## Computed change in volume per atom and substitution energy of gallium-doped crystals that contain sulfur

The table below lists the change in volume per atom and substitution energy of 9 gallium-doped crystals that contain sulfur, all calculated with PBE in VASP.

| crystal | crystal structure | defect | change in volume (%) | substitution energy (eV) |
|---|---|---|---|---|
| Co3S4 | Fd-3m | Ga-doped, cell of 28 atoms | 3.4 | -0.117 |
| Sn4SeS7 | R3m | Ga-doped, cell of 24 atoms | -2.2 | 0.810 |
| Sn2Pb3SeS4 | Cm | Ga-doped, cell of 30 atoms | -1.5 | 0.654 |
| Cd3SeS2 | P3m1 | Ga-doped, cell of 36 atoms | -0.2 | 0.680 |
| Ni3SnPbS2 | R-3m | Ga-doped, cell of 28 atoms | -2.7 | -0.186 |
| ZnAlInS4 | R3m | Ga-doped, cell of 28 atoms | -1.6 | 0.324 |
| ZnCdSeS | P3m1 | Ga-doped, cell of 32 atoms | -0.3 | 0.602 |
| Ti2CuS4 | spinel | Ga-doped, cell of 28 atoms | 1.1 | 0.070 |
| ZnCd2S3 | P3m1 | Ga-doped, cell of 24 atoms | 1.7 | 0.992 |

Ga-doped ZnCd2S3 shows the highest substitution energy in this set, 0.992 eV, and Ga-doped Ni3SnPbS2 the lowest, -0.186 eV. In this table the substitution energy and the change in volume per atom show no clear relation to each other. The 3 crystals that contain cadmium have a mean substitution energy of 0.758 eV, while the others average 0.259 eV.

The defect energies are for neutral defects, with the atoms exchanged with the pure elements.